What follows is a table of 8 elemental crystals. The density and volume per atom in it were calculated at the rSCAN level with ABACUS 3.10.1.

| crystal | structure | density (g/cm³) | volume per atom (Å³) |
|---|---|---|---|
| V | bcc | 6.4 | 13.1 |
| W | bcc | 20.0 | 15.3 |
| Al | fcc | 2.9 | 15.6 |
| Mo | bcc | 10.2 | 15.6 |
| Ta | bcc | 17.5 | 17.2 |
| Au | fcc | 18.8 | 17.4 |
| Ge | I4_1/amd | 6.7 | 18.1 |
| Sn | diamond | 5.7 | 34.9 |

- The volume per atom ranges from 13.1 Å³ for V up to 34.9 Å³ for Sn.
- There is no clear trend linking volume per atom and density among the entries here.
- It helps to keep one relation in mind: density equals mean atomic mass over volume per atom. In units of u and Å³, a factor of 1.6605 converts the result to g/cm³.
- Although W and Al nearly match in volume per atom (15.3 Å³, 15.6 Å³), their density values of 20.0 g/cm³ and 2.9 g/cm³ are clearly apart.